This table holds the elastic constant C33, mean nearest-neighbour distance, elastic constant C13 and elastic constant C11 that I calculated for 15 crystals that contain aluminium. The calculations were done with PET-OMat-S in UPET.

```
crystal,structure,C33 (GPa),mean nearest-neighbour distance (Å),C13 (GPa),C11 (GPa)
La6AlSb,P4/mmm,64,3.5223,32.7,58.5
Lu2Al8Co,P4/mmm,182,2.7292,42.4,180.1
AlCo3Pb2,I4/mmm,144,2.6540,64.6,129.5
Al2PCl,R-3m,78,2.6229,35.7,76.2
NbAlCuRh,P4mm,210,2.6163,138.9,272.8
Al3CoPtRu,P4mm,320,2.5496,123.9,252.9
TiAlCoNi,P4mm,210,2.5276,143.1,193.2
AlGaCu,R-3m,131,2.4939,59.5,131.7
AlInS3,R3c,127,2.4470,46.2,138.1
LuAlN2,P4/mmm,383,2.2430,100.5,410.9
Ta5AlC6,P-3m1,501,2.2197,180.7,517.7
NbCrAlC,P6_3mc,254,2.2154,101.1,289.0
Al4GeC2,R3m,102,2.1560,58.3,195.1
Al2GaIn2N5,R3m,340,1.9665,74.8,272.2
La2AlBO6,P4/mmm,319,1.9291,143.5,309.4
```

Sorting by elastic constant C33 shows a tendency: the crystals with a higher elastic constant C33 mostly have a higher elastic constant C11. This does not hold for AlCo3Pb2 and Al4GeC2. Although AlCo3Pb2 has the higher elastic constant C33 (144 GPa against 102 GPa), its elastic constant C11 of 129.5 GPa is lower than that of Al4GeC2, 195.1 GPa.